My calculations with PET-OMat-S in UPET gave the Young's modulus and bulk modulus of the 8 crystals that contain lithium shown in the table.

<table>
<tr><th>crystal</th><th>Young's modulus (GPa)</th><th>bulk modulus (GPa)</th></tr>
<tr><td>Li2VSe2 (I222)</td><td>31.12</td><td>27.74</td></tr>
<tr><td>LiMgSn (half-Heusler)</td><td>33.15</td><td>43.35</td></tr>
<tr><td>LiMg2 (P-3m1)</td><td>38.76</td><td>25.67</td></tr>
<tr><td>Li3GdAg4 (Im-3m)</td><td>40.85</td><td>41.61</td></tr>
<tr><td>LiGaTeS (Aem2)</td><td>42.95</td><td>29.33</td></tr>
<tr><td>LiFe6Si3Ge (R3m)</td><td>174.87</td><td>164.76</td></tr>
<tr><td>LiPdPt3 (P2/m)</td><td>184.46</td><td>173.86</td></tr>
<tr><td>LiTaO3 (R3c)</td><td>208.32</td><td>124.24</td></tr>
</table>

In general I found that a higher Young's modulus goes together with a higher bulk modulus, but not in every case. For LiGaTeS and LiMgSn, the relation is reversed. The Young's modulus of LiGaTeS is higher (42.95 GPa against 33.15 GPa), but its bulk modulus is lower (29.33 GPa against 43.35 GPa). Of all the crystals in the table, LiPdPt3 has the highest bulk modulus (173.86 GPa) and LiMg2 the lowest (25.67 GPa).